# Calculated electron affinity, band gap and surface energy of films with (10-10) faces

The table contains 7 films with (10-10) faces. For each crystal it shows the electron affinity, band gap and surface energy, calculated with LDA in VASP.

| crystal | crystal structure | film | electron affinity (eV) | band gap (eV) | surface energy (J/m²) |
|---|---|---|---|---|---|
| K2BrCl(10-10) | R-3m | 3.8 Å | 2.32 | 3.3 | 0.3 |
| ScAlN2(10-10) | R-3m | 3.5 Å | 2.98 | 1.6 | 2.5 |
| AlN(10-10) | wurtzite | 21.4 Å | 3.08 | 2.8 | 2.5 |
| AlAs(10-10) | wurtzite | 6.9 Å | 4.07 | 1.5 | 0.8 |
| Al5InSb6(10-10) | P31m | 19.6 Å | 4.15 | 0.8 | 0.6 |
| ZnS(10-10) | P6_3mc | 10.8 Å | 4.29 | 1.0 | 1.0 |
| CdTe(10-10) | wurtzite | 15.7 Å | 4.30 | 1.1 | 0.3 |

Crystals with a larger band gap mostly have a smaller electron affinity. This is a tendency, not a strict rule. The tendency does not hold for CdTe(10-10) and Al5InSb6(10-10). For CdTe(10-10), the band gap is 1.1 eV and the electron affinity is 4.30 eV. For Al5InSb6(10-10), they are 0.8 eV and 4.15 eV. So CdTe(10-10) has the larger band gap but the larger electron affinity. The largest band gap in the table belongs to K2BrCl(10-10) (3.3 eV), and the smallest to Al5InSb6(10-10) (0.8 eV).